The table below lists the effective electron mass, effective hole mass and formation energy of 13 crystals that contain sulfur, calculated with PBE in SIESTA 5.4.2.

\begin{tabular}{lrrr}
\hline
crystal & electron mass (mₑ) & hole mass (mₑ) & formation energy (eV/atom) \\
\hline
Mg2Hg4SeS5 (P3m1) & 0.1 & 0.2 & -0.78 \\
Cd3HgS4 (Cm) & 0.1 & 0.3 & -0.60 \\
Zn2SeS (Cm) & 0.1 & 0.4 & -0.79 \\
Mg2ZnSe2S (I-4m2) & 0.2 & 0.5 & -1.12 \\
Mg2Zn4SeS5 (P3m1) & 0.2 & 0.7 & -1.05 \\
Y4CdAs4S (R3m) & 0.4 & 1.8 & -0.98 \\
BaHgS2 (R-3m) & 0.4 & 0.8 & -1.22 \\
CaS (rock salt) & 0.4 & 0.5 & -2.29 \\
ZnBeS2 (P3m1) & 0.5 & 0.6 & -0.85 \\
Sc2PbS4 (Pnma) & 0.7 & 0.7 & -1.64 \\
K3SbS4 (R3c) & 0.8 & 1.8 & -1.02 \\
Y2Se2S (P-6m2) & 0.8 & 0.3 & -1.82 \\
SrPbS2O6 (Pm) & 1.1 & 1.6 & -1.68 \\
\hline
\end{tabular}

Of all entries, Cd3HgS4 had the highest formation energy (−0.60 eV/atom) and CaS the lowest (−2.29 eV/atom). In most cases, the crystals with the higher formation energy showed the smaller effective electron mass. K3SbS4 and CaS went against this trend. K3SbS4 had the higher formation energy of the two (−1.02 eV/atom against −2.29 eV/atom), yet its effective electron mass was larger: 0.8 mₑ against 0.4 mₑ. Another departure from the tendency was recorded for ZnBeS2 against Mg2ZnSe2S. Although ZnBeS2 had the higher formation energy of the two (−0.85 eV/atom versus −1.12 eV/atom), its effective electron mass was larger than that of Mg2ZnSe2S (0.5 mₑ versus 0.2 mₑ).